The table lists the work function and density of states near the Fermi level of 17 films that contain titanium, which we calculate with PBEsol in VASP 6.6.1. We take the crystal structures as relaxed with PBE and do not relax them again.

```
crystal          crystal structure                     film  work function (eV)  DOS within 0.2 eV of the Fermi level (states/eV per atom)
TiC(110)                 rock salt                    6.1 Å                3.72                                                      0.222
ZrTi2N3(001)                  Immm                    9.3 Å                3.45                                                      0.366
Ti3Ta2NbC6(100)               C2/m                   14.0 Å                4.01                                                      0.370
ZrTiSi4(010)                P2_1/m                    7.3 Å                4.41                                                      0.449
TiNbSi2Ge2(100)                 C2                    4.3 Å                4.51                                                      0.498
HfTiSi2Ge2(110)               F222                   10.9 Å                4.04                                                      0.508
TiSi2(001)                    Cmcm                    5.4 Å                4.49                                                      0.520
TiWN2(10-10)                 P-3m1                    7.4 Å                4.38                                                      0.534
TiPtSi2(010)                     –   9 Å, Si at the surface                4.83                                                      0.588
ZrTiGe2(11-20)               P-6m2                    7.9 Å                4.20                                                      0.658
Ti2Al3Ru5(110)                   –  11 Å, Ti at the surface                4.81                                                      0.712
TiCu(100)                   P4/nmm                   10.9 Å                3.62                                                      0.876
TiAlAgRu(110)                F-43m                    4.4 Å                4.37                                                      0.896
TiNbP2(100)                   Imm2                    8.3 Å                4.60                                                      0.928
TiAl(10-10)                  P-3m1                   10.2 Å                4.09                                                      1.019
Ti2Sb(001)                       –  12 Å, Sb at the surface                4.22                                                      1.058
TiTa2W3(100)                  P2/m                    5.6 Å                3.93                                                      1.261
```

The density of states near the Fermi level is highest for TiTa2W3(100), at 1.261 states/eV per atom, and lowest for TiC(110), at 0.222 states/eV per atom. We find no clear connection between the work function and the density of states near the Fermi level here. The work function barely separates ZrTiSi4(010) (4.41 eV) from TiAlAgRu(110) (4.37 eV), while the density of states near the Fermi level does: 0.449 states/eV per atom against 0.896 states/eV per atom.